For 12 crystals of space group Imm2, the mean nearest-neighbour distance and minimum direct gap were calculated with PBEsol+D3(BJ) using SIESTA 5.4.2, and the results are gathered in the following table.

| crystal | mean nearest-neighbour distance (Å) | minimum direct gap (eV) |
|---|---|---|
| P3N5 | 1.675 | 2.872 |
| CaSi6N8 | 1.767 | 3.309 |
| SrSi6N8 | 1.781 | 3.376 |
| Al2BP3 | 2.111 | 0.930 |
| BaSrPb2O6 | 2.253 | 0.426 |
| Zn3SeS2 | 2.335 | 1.983 |
| Ga2InP3 | 2.377 | 1.449 |
| Al2InP3 | 2.380 | 1.506 |
| Ga3As2P | 2.383 | 1.062 |
| Ga7Sb4P3 | 2.489 | 0.190 |
| AlIn2As2P | 2.505 | 0.682 |
| AlIn2SbAs2 | 2.588 | 0.157 |

- The largest minimum direct gap in the table is found for SrSi6N8, namely 3.376 eV, and the smallest for AlIn2SbAs2, namely 0.157 eV.
- Broadly speaking, the mean nearest-neighbour distance falls as the minimum direct gap rises in this set, so that crystals with a larger minimum direct gap mostly show a smaller mean nearest-neighbour distance.
- The comparison between Al2InP3 and Al2BP3 does not fit this picture. The minimum direct gap of Al2InP3 is 1.506 eV, larger than the 0.930 eV of Al2BP3, but the mean nearest-neighbour distance of Al2InP3 is larger, at 2.380 Å compared with 2.111 Å.
- The 3 crystals that contain nitrogen have a mean minimum direct gap of 3.186 eV, while the remaining ones have a mean of 0.932 eV.